Formation energy, volume per atom and density in a set of crystals of three elements

Using VASP 6.6.1 at the r2SCAN+rVV10 level, I obtained the formation energy, volume per atom and density for 15 crystals of three elements, as tabulated below. Note on the mass column: these values follow from the formulas and were not computed.

| crystal | formation energy (eV/atom) | volume per atom (Å³) | mean atomic mass (u) | density (g/cm³) |
|---|---|---|---|---|
| HfSiC2 (P-6m2) | 0.34 | 13.00 | 57.6 | 7.37 |
| InB2P3 (Fmm2) | 0.12 | 19.15 | 38.2 | 3.31 |
| LiHgAs (half-Heusler) | -0.37 | 20.74 | 94.2 | 7.54 |
| NbW3Se8 (P-6m2) | -0.69 | 21.10 | 106.3 | 8.37 |
| WSeS (P-3m1) | -0.78 | 19.34 | 98.3 | 8.44 |
| VAlOs2 (Heusler) | -0.59 | 13.45 | 114.6 | 14.15 |
| SrHfO3 (P4/mbm) | -3.80 | 13.53 | 62.8 | 7.71 |
| NbWSe4 (Cm) | -0.79 | 21.32 | 98.8 | 7.69 |
| TaVC2 (P-6) | -0.09 | 10.88 | 64.0 | 9.76 |
| CoPS3 (C2/m) | -0.37 | 17.40 | 37.2 | 3.55 |
| WTeS (R3m) | -0.45 | 21.36 | 114.5 | 8.90 |
| Ga2Fe2Se5 (P-3m1) | -0.44 | 21.88 | 71.8 | 5.45 |
| VPtS4 (P-3m1) | -0.77 | 18.46 | 62.4 | 5.61 |
| Au2Ge2Te5 (P-3m1) | -0.02 | 25.27 | 130.8 | 8.59 |
| GeSnO2 (P4mm) | -1.30 | 15.33 | 55.8 | 6.05 |

Within this table, the formation energy and the density appear to be unrelated.